# Calculated birefringence and electronic permittivity of crystals that contain nitrogen

Listed are 20 crystals that contain nitrogen and their birefringence and electronic permittivity. The calculations used LDA and were carried out in Quantum ESPRESSO 7.5. Relaxation of the structures was done earlier, using PBEsol. No calculation lies behind the mean atomic mass. It follows directly from the formula.

<table>
<tr><th>crystal</th><th>mean atomic mass (u)</th><th>birefringence, extraordinary less ordinary index</th><th>electronic relative permittivity</th></tr>
<tr><td>Si3N4 (P6_3/m)</td><td>20</td><td>0.019</td><td>4.290</td></tr>
<tr><td>AlN (rock salt)</td><td>20</td><td>0.000</td><td>5.048</td></tr>
<tr><td>AlN (zinc blende)</td><td>20</td><td>0.000</td><td>4.594</td></tr>
<tr><td>GaAlN2 (P3m1)</td><td>31</td><td>0.036</td><td>5.097</td></tr>
<tr><td>CsN3 (P4/mmm)</td><td>44</td><td>0.403</td><td>2.735</td></tr>
<tr><td>ScAlInN3 (P3m1)</td><td>38</td><td>-0.009</td><td>8.263</td></tr>
<tr><td>GaAl3N4 (Pm-3m)</td><td>26</td><td>0.000</td><td>5.766</td></tr>
<tr><td>NaNO3 (R-3c)</td><td>17</td><td>-0.232</td><td>2.314</td></tr>
<tr><td>MgBe2N2 (P-3m1)</td><td>14</td><td>0.076</td><td>4.657</td></tr>
<tr><td>Si5GeN8 (F-43m)</td><td>23</td><td>0.000</td><td>5.463</td></tr>
<tr><td>Ga3AlN4 (P-43m)</td><td>37</td><td>0.000</td><td>5.491</td></tr>
<tr><td>Si3N4 (I-43d)</td><td>20</td><td>0.000</td><td>4.702</td></tr>
<tr><td>AlBN2 (R3m)</td><td>16</td><td>-0.011</td><td>4.824</td></tr>
<tr><td>ZnBe2N2 (P-3m1)</td><td>22</td><td>0.246</td><td>5.997</td></tr>
<tr><td>GaAl3N4 (P-43m)</td><td>26</td><td>0.000</td><td>4.865</td></tr>
<tr><td>GaBN2 (P3m1)</td><td>27</td><td>0.091</td><td>5.408</td></tr>
<tr><td>GaBN2 (R3m)</td><td>27</td><td>0.056</td><td>5.390</td></tr>
<tr><td>AlN (wurtzite)</td><td>20</td><td>0.052</td><td>4.473</td></tr>
<tr><td>Si3N4 (Fd-3m)</td><td>20</td><td>0.000</td><td>5.271</td></tr>
<tr><td>BN (wurtzite)</td><td>12</td><td>0.037</td><td>4.593</td></tr>
</table>

Knowing the birefringence of a crystal here says little about its mean atomic mass. The birefringence is highest for CsN3, at 0.403, and lowest for NaNO3, at -0.232.